Calculated formation energy, density, mean nearest-neighbour distance and band gap of crystals of space group R3 that contain silicon

My calculations with PBEsol in VASP gave the formation energy, density, mean nearest-neighbour distance and band gap of the 8 crystals of space group R3 that contain silicon shown in the table.

| crystal | formation energy (eV/atom) | density (g/cm³) | mean nearest-neighbour distance (Å) | band gap (eV) |
|---|---|---|---|---|
| MgZnSiGeO6 | −2.27 | 5.07 | 1.8493 | 3.584 |
| Si6GeC5 | 0.02 | 3.54 | 1.9372 | 1.386 |
| Ba2SrAl3Si3H3 | −0.48 | 3.73 | 2.1310 | 0.562 |
| Si5Ge7 | 0.02 | 4.18 | 2.3853 | 0.229 |
| Co6PdPtSi8 | −0.62 | 8.00 | 2.3364 | 0.000 |
| Ir8Si7Ge | −0.59 | 14.02 | 2.4687 | 0.000 |
| NiPt3Si4 | −0.46 | 11.28 | 2.3889 | 0.000 |
| FeCo6RuSi8 | −0.69 | 6.98 | 2.2879 | 0.000 |

The mean nearest-neighbour distance and the band gap mostly move in opposite directions: when the mean nearest-neighbour distance is larger, the band gap is usually smaller. I noticed at least one case that does not fit. With 2.3853 Å, the mean nearest-neighbour distance of Si5Ge7 is larger than the 2.2879 Å of FeCo6RuSi8, but the band gap of Si5Ge7 is larger, at 0.229 eV against 0.000 eV. If I only take the 4 crystals that contain germanium, the mean band gap is 1.300 eV. The other crystals give a mean of 0.141 eV.